### Calculated distance to the site's neighbours and change in volume per atom for cadmium-doped crystals

The table lists the distance to the site's neighbours and change in volume per atom of 14 cadmium-doped crystals, calculated with GFN1-xTB in tblite 0.8.0.

```
crystal,crystal structure,defect,mean distance to neighbours (Å),change in volume (%)
Al4GaP5,R3m,"Cd-doped, cell of 30 atoms",2.6877,2.19
Ga2InAs2P,P3m1,"Cd-doped, cell of 24 atoms",2.6429,2.14
AlAs,zinc blende,"Cd-doped, cell of 32 atoms",2.6758,2.11
Al2AsP,P3m1,"Cd-doped, cell of 36 atoms",2.6885,1.77
GaInAsP,P-4m2,"Cd-doped, +1.5% biaxial strain in the (001) plane, cell of 32 atoms",2.6551,1.26
Al4GaAs5,Cm,"Cd-doped, cell of 50 atoms",2.6715,1.19
GaAlAs2,P3m1,"Cd-doped, cell of 36 atoms",2.6879,1.08
Al2Ga2SbAs3,Amm2,"Cd-doped, cell of 48 atoms",2.7118,1.07
AlGa2As3,P6_3mc,"Cd-doped, cell of 36 atoms",2.6854,1.04
Ga6SbAs5,P31m,"Cd-doped, cell of 36 atoms",2.6951,0.92
GaP,R3m,"Cd-doped, +1.6% biaxial strain in the (111) plane, cell of 32 atoms",2.6158,0.85
Rh,fcc,"Cd-doped, cell of 27 atoms",2.7045,0.09
Ag,fcc,"Cd-doped, cell of 27 atoms",2.9825,-0.90
Ti4C3,R-3m,"Cd-doped, cell of 28 atoms",2.4566,-3.42
```

- The largest change in volume per atom in the set belongs to Cd-doped Al4GaP5, at 2.19 %, while Cd-doped Ti4C3 has the smallest change in volume per atom, at −3.42 %.
- In this table, the distance to the site's neighbours and the change in volume per atom vary largely independently of each other.
- The 9 crystals that contain arsenic have a mean change in volume per atom of 1.40 %, compared with −0.24 % for the others.